# Table of maximum atomic spin moment and gap between filled and empty levels for point defects in crystals that contain nitrogen

Table lists 9 point defects in crystals that contain nitrogen with maximum atomic spin moment and gap between filled and empty levels, calculated with mBEEF in VASP. Crystal structures were relaxed with HSE06 before these calculations.

```
crystal   crystal structure                                     defect  max. spin moment of an atom (μB)  gap between filled and empty levels (eV)
ZnGeN2               Pna2_1                 Si-doped, cell of 32 atoms                             0.216                                       0.7
Si2N2O               Cmc2_1                 Mn-doped, cell of 40 atoms                             2.656                                       1.2
AgCSN                  Pnnm                 Sb-doped, cell of 64 atoms                             0.220                                       0.3
ZnCN2                 I-42d                 Ga-doped, cell of 32 atoms                             0.587                                       0.9
HC2N3                Cmc2_1                H vacancy, cell of 47 atoms                             0.573                                       1.3
Si3Sn3N8                 C2  N vacancy (site 1 of 4), cell of 27 atoms                             0.148                                       0.3
CuPN2                 I-42d                 Pd-doped, cell of 64 atoms                             0.632                                       0.8
GaN             zinc blende                 Se-doped, cell of 32 atoms                             0.401                                       0.9
Mg2AsN3              Cmc2_1                  S-doped, cell of 48 atoms                             0.215                                       0.3
```

Crystals with a larger gap between filled and empty levels mostly have a larger maximum atomic spin moment as well. The H vacancy in HC2N3 vs Pd-doped CuPN2: the gap between filled and empty levels of the H vacancy in HC2N3 is larger (1.3 eV vs 0.8 eV), its maximum atomic spin moment smaller (0.573 μB vs 0.632 μB). Contrary to the trend.